Films with (010) faces and their ionisation energy and minimum direct gap

The table below lists the ionisation energy and minimum direct gap of 10 films with (010) faces, calculated with PBE in VASP 6.6.1. The structures themselves were relaxed with PBEsol, not with the method used for the values.

```
crystal        crystal structure              film  ionisation energy (eV)  minimum direct gap (eV)
CaF2(010)                   Pnma             5.3 Å                     8.4                    6.866
YNbO4(010)                  C2/c             5.5 Å                     7.1                    4.021
ZrHfO4(010)               P2_1/m             7.1 Å                     5.8                    3.592
Mg5Se2S3(010)                 Cm             8.2 Å                     6.3                    3.038
ZnSiS3(010)                   Cc            11.1 Å                     6.0                    2.125
TiGeO4(010)                 Cmmm             6.4 Å                     7.9                    1.832
CaC2(010)                   C2/c             6.1 Å                     4.9                    1.739
V2O5(010)                   Pmmn            11.5 Å                     6.6                    1.640
Si5Ge(010)                  Imm2  11.6 Å, H-capped                     4.6                    0.947
Ge2SnTe3(010)                 Cm             6.4 Å                     4.6                    0.530
```

As a rule, the higher the ionisation energy, the larger the minimum direct gap, though not without exceptions. ZrHfO4(010) and TiGeO4(010) break the rule: TiGeO4(010) has a higher ionisation energy (7.9 eV against 5.8 eV) and still a smaller minimum direct gap (1.832 eV against 3.592 eV). The same happens with V2O5(010) and ZnSiS3(010): the ionisation energy of V2O5(010) is higher (6.6 eV against 6.0 eV), but its minimum direct gap of 1.640 eV is smaller than the 2.125 eV of ZnSiS3(010).